Band gap, density and formation energy of crystals of space group P3m1 that contain oxygen

I calculated the band gap, density and formation energy of 8 crystals of space group P3m1 that contain oxygen with AM05 in SIESTA 5.4.2, and the results are in the table below. The mean atomic mass needs no calculation of this kind, since it follows from the formula of each crystal.

```
crystal	band gap (eV)	density (g/cm³)	formation energy (eV/atom)	mean atomic mass (u)
Si3CO8	4.72	2.0	-2.12	18.69
ZrSi3O8	5.09	2.1	-2.80	25.29
ZnBeO2	2.26	4.8	-1.99	26.60
Rb2KNb3O9	2.21	5.3	-2.57	42.18
BeCdO2	0.72	5.7	-1.60	38.36
Zn3CdO4	0.27	6.1	-1.40	46.57
CdCu3O4	0.00	6.2	-0.53	45.88
Rb2KTa3O9	2.07	7.7	-2.71	59.79
```

As a rule, a larger band gap goes with a lower formation energy in this table, with some exceptions. Si3CO8 and Rb2KTa3O9 go against this. The band gap of Si3CO8 is larger (4.72 eV against 2.07 eV), but its formation energy is higher than that of Rb2KTa3O9 (-2.12 eV/atom against -2.71 eV/atom). The formation energy ranges from -2.80 eV/atom for ZrSi3O8 to -0.53 eV/atom for CdCu3O4. As a rule, AM05 underestimates band gaps compared with measurements.